**Crystals that contain aluminium: mean nearest-neighbour distance, elastic constant C12 and shear modulus**

This table covers 15 crystals that contain aluminium. Its columns give the mean nearest-neighbour distance, elastic constant C12 and shear modulus, computed with LDA using CP2K 2026.2. The mean atomic mass is the exception among the columns. It follows from the formula alone.

| crystal | mean atomic mass (u) | mean nearest-neighbour distance (Å) | C12 (GPa) | shear modulus (GPa) |
|---|---|---|---|---|
| TiAl3N4 (P-43m) | 23.11 | 1.90 | 160 | 96 |
| Al3P2N (P3m1) | 26.15 | 2.11 | 65 | 53 |
| AlP (zinc blende) | 28.98 | 2.35 | 66 | 49 |
| Al5As2P3 (I-4m2) | 37.77 | 2.37 | 33 | 47 |
| AlInO3 (cubic perovskite) | 37.96 | 1.97 | 148 | 98 |
| Al2Ge2S5 (P-3m1) | 39.95 | 2.48 | 59 | 22 |
| Al4As3P (R3m) | 45.46 | 2.40 | 48 | 44 |
| ScAlBi2O6 (P-6m2) | 58.59 | 2.03 | 139 | 52 |
| Al2InSbP2 (I-4m2) | 58.75 | 2.45 | 29 | 38 |
| GaAlAs2 (P-4m2) | 61.64 | 2.44 | 27 | 44 |
| Al3Sb2As (P3m1) | 66.56 | 2.54 | 37 | 35 |
| AlSb (Pa-3) | 74.37 | 2.62 | 34 | 35 |
| Al2GaBiAs2 (P3m1) | 80.42 | 2.48 | 39 | 35 |
| GaAlSb2 (P3m1) | 85.06 | 2.63 | 36 | 33 |
| AlIn2Sb2P (I-4m2) | 88.52 | 2.60 | 25 | 29 |

Put the shear modulus next to the mean nearest-neighbour distance. Where the shear modulus is higher, the mean nearest-neighbour distance is mostly smaller. Compare AlSb with Al2Ge2S5. The shear modulus is 35 GPa for AlSb and 22 GPa for Al2Ge2S5. The mean nearest-neighbour distance is 2.62 Å for AlSb and 2.48 Å for Al2Ge2S5. So here the trend breaks, since the mean nearest-neighbour distance of AlSb is larger. Now split the table. 5 crystals contain antimony. Their mean shear modulus is 34 GPa. The others average 54 GPa. In the table, AlInO3 has the highest shear modulus. That value is 98 GPa. At the other end sits Al2Ge2S5, with 22 GPa.